## Density of states near the Fermi level and mean nearest-neighbour distance of crystals that contain selenium from calculation

Listed below are 11 crystals that contain selenium, each with its density of states near the Fermi level and mean nearest-neighbour distance as calculated with PBE+D3(BJ) in GPAW 26.7.0.

| crystal | structure | DOS within 0.2 eV of the Fermi level (states/eV per atom) | mean nearest-neighbour distance (Å) |
|---|---|---|---|
| NiSe | P4/nmm | 1.1 | 2.356 |
| Mo2PSe2 | R-3m | 0.8 | 2.483 |
| ZnSe2 | CdI2 type | 0.7 | 2.575 |
| PtMoTe2Se2 | P3m1 | 0.5 | 2.604 |
| Ti3AgSe6 | P-3m1 | 0.5 | 2.575 |
| SnTeSe | P-3m1 | 0.4 | 2.866 |
| TiTeSe | P3m1 | 0.4 | 2.606 |
| WSnSe3S | P3m1 | 0.3 | 2.601 |
| HfPtTe2Se2 | Pm | 0.2 | 2.624 |
| ZrHf2Te3Se3 | Cm | 0.2 | 2.732 |
| Na2Ga2TeSe3 | P3m1 | 0.2 | 2.615 |

A larger mean nearest-neighbour distance is, for the most part, accompanied by a lower density of states near the Fermi level. For SnTeSe, the mean nearest-neighbour distance of 2.866 Å exceeds the 2.615 Å of Na2Ga2TeSe3, yet its density of states near the Fermi level is higher, 0.4 states/eV per atom against 0.2 states/eV per atom, contrary to the trend. Of the crystals listed, SnTeSe has the largest mean nearest-neighbour distance, 2.866 Å, and NiSe the smallest, 2.356 Å.